# Calculated formation energy, density and mean nearest-neighbour distance of crystals that contain boron

For a first look at crystals that contain boron, the table shows the formation energy, density and mean nearest-neighbour distance of 12 of them, as calculated with rVV10 in the unnamed plane-wave code.

| crystal | formation energy (eV/atom) | density (g/cm³) | mean nearest-neighbour distance (Å) |
|---|---|---|---|
| BN (R3m) | −1.324 | 2.269 | 1.45 |
| AlB3N4 (C2/m) | −1.008 | 2.571 | 1.50 |
| B6AsN5 (R32) | −0.685 | 2.669 | 1.52 |
| InB3N4 (Amm2) | −0.108 | 3.589 | 1.55 |
| InB5SbN5 (P3m1) | −0.108 | 5.294 | 1.64 |
| InB5N6 (P-6m2) | 0.436 | 3.005 | 1.64 |
| ScBN2 (C2/m) | −1.166 | 3.663 | 1.66 |
| InBN2 (Amm2) | 0.159 | 4.701 | 1.66 |
| InBN2 (Cm) | −0.014 | 5.546 | 1.76 |
| InBN2 (P-3m1) | 0.315 | 4.596 | 1.85 |
| LiInAu2B4C4 (P-3m1) | 0.189 | 7.099 | 1.95 |
| AlB3Sb4 (C2/m) | 0.348 | 5.278 | 2.11 |

As a general tendency, the mean nearest-neighbour distance is larger where the formation energy is higher. InB3N4 and ScBN2 go against this. With −0.108 eV/atom, InB3N4 has the higher formation energy (for ScBN2 it is −1.166 eV/atom), but the mean nearest-neighbour distance of InB3N4, 1.55 Å, is smaller than that of ScBN2, 1.66 Å.